Crystals of space group P3m1 that contain nitrogen compared by minimum direct gaps

Using rSCAN in GPAW 26.7.0, minimum direct gaps were calculated for 13 crystals of space group P3m1 that contain nitrogen, and the table gives the results. The crystal structures were relaxed beforehand with another method, PBE. The column of mean atomic mass follows from the formula alone.

```
crystal     mean atomic mass (u)  minimum direct gap (eV)
B2PN                          17                    1.075
YScGaN3                       41                    2.254
ScGaIn2N4                     50                    1.157
YGaN2                         47                    1.392
InAlN2                        42                    1.262
GaSbN2                        55                    0.764
ScGaN2                        36                    2.644
Al2Ga3InN6                    38                    1.274
GaInN2                        53                    0.547
Sc3AlGa2N6                    32                    3.062
AlGaBN3                       25                    3.772
AlBN2                         16                    5.468
ScGa2InN4                     44                    1.410
```

In most cases, the mean atomic mass is lower where the minimum direct gap is larger. YScGaN3 runs against this: its minimum direct gap is larger than that of B2PN (2.254 eV against 1.075 eV), yet its mean atomic mass, 41 u, is higher than the 17 u of B2PN. Taking the 3 crystals that contain boron as one group, their mean minimum direct gap is 3.438 eV, against 1.577 eV for the rest.